Using FLEUR MaX-R8.1 with PW91, the band gaps were computed for 13 crystals that contain scandium. The table below summarises the results. These calculations were based on structures that had earlier been relaxed with r2SCAN. The mean atomic mass was determined from the chemical formula and not from the calculations.

| crystal | mean atomic mass (u) | band gap (eV) |
|---|---|---|
| ScTaZnPt (P4mm) | 121.59 | 0.00 |
| Sc3PbB (Pm-3m) | 70.58 | 0.00 |
| Sc2TaNbRu4Si4 (Pm) | 73.37 | 0.00 |
| ScTaRu2Si2 (Pmn2_1) | 80.70 | 0.00 |
| Sc2Zr4GaTe2 (Amm2) | 86.64 | 0.00 |
| Sc6GaTe2 (P-62m) | 66.07 | 0.00 |
| YSc3Al2N6 (P3m1) | 30.15 | 0.24 |
| Sc2BeP2S (P-6m2) | 32.16 | 0.43 |
| Sc5In2N7 (C2/m) | 39.46 | 0.92 |
| ScTaSn2O6 (Fm-3m) | 55.93 | 1.89 |
| ScInO3 (R-3c) | 41.55 | 2.03 |
| Y3ScO6 (P3m1) | 40.77 | 3.66 |
| Y3ScO6 (Cmc2_1) | 40.77 | 3.83 |

The crystals ScInO3 and Y3ScO6 (P3m1) had nearly the same mean atomic mass (41.55 u and 40.77 u) but clearly different values of band gap (2.03 eV and 3.66 eV). Crystals with a higher mean atomic mass tended to have a smaller band gap. This tendency did not hold for ScInO3 and YSc3Al2N6. Although ScInO3 had the higher mean atomic mass (41.55 u against 30.15 u), its band gap of 2.03 eV was larger than the 0.24 eV of YSc3Al2N6. Splitting the table gave a mean band gap of 2.85 eV for the 4 crystals that contain oxygen and of 0.18 eV for the others.